The effective electron mass and minimum direct gap of crystals of three elements

The table below lists the effective electron mass and minimum direct gap of 9 crystals of three elements, all of which I calculated with TPSS in VASP. For the geometry of each crystal I used structures relaxed earlier with r2SCAN+rVV10.

| crystal | electron mass (mₑ) | minimum direct gap (eV) |
|---|---|---|
| W4Te7Se (Cm) | 0.63 | 0.893 |
| SnAsBr (P3m1) | 0.37 | 0.981 |
| ScBN2 (Pmm2) | 0.53 | 0.968 |
| B3SbN2 (R32) | 0.86 | 1.105 |
| InB2N3 (Cmcm) | 0.43 | 0.772 |
| AlBN2 (Pmm2) | 0.47 | 2.882 |
| SnPBr (P3m1) | 0.42 | 1.232 |
| B3PN2 (R32) | 1.13 | 2.167 |
| GaBN2 (Pmm2) | 0.45 | 2.302 |

The effective electron mass ranges from 0.37 mₑ for SnAsBr to 1.13 mₑ for B3PN2. Comparing the minimum direct gap with the effective electron mass, I did not see a consistent pattern in these crystals.